Calculated values of band gaps for crystals that contain magnesium

For 10 crystals that contain magnesium, the band gaps were calculated with PBEsol+D3 using GPAW. The results are tabulated below. The crystal structures had been relaxed with PBE before these calculations. The mean atomic mass in the table was not a calculated result but followed from the formula.

```
crystal      structure  mean atomic mass (u)  band gap (eV)
MgSiN2            P3m1                    20           1.49
Mg3ZnO4           Amm2                    25           2.38
BaNa2MgP2O8        P-3                    28           4.88
Mg2BeAsP          P3m1                    33           1.02
Mg3Cu3P4         P-43m                    39           0.00
MgSnN2            P3m1                    43           0.00
Mg8TeSe3S4        P3m1                    43           1.17
MgCd2SnO4         Amm2                    54           0.79
Mg3Cu3As4        P-43m                    56           0.00
Mg3Cu3Sb4        P-43m                    75           0.00
```

The mean atomic mass mostly fell as the band gap rose across the table. Against this, MgCd2SnO4 had a larger band gap than Mg3Cu3P4 (0.79 eV and 0.00 eV), while its mean atomic mass was higher (54 u and 39 u). The comparison of BaNa2MgP2O8 with MgSiN2 also went against the tendency: with the larger band gap of the two (4.88 eV against 1.49 eV), BaNa2MgP2O8 still had the higher mean atomic mass (28 u against 20 u).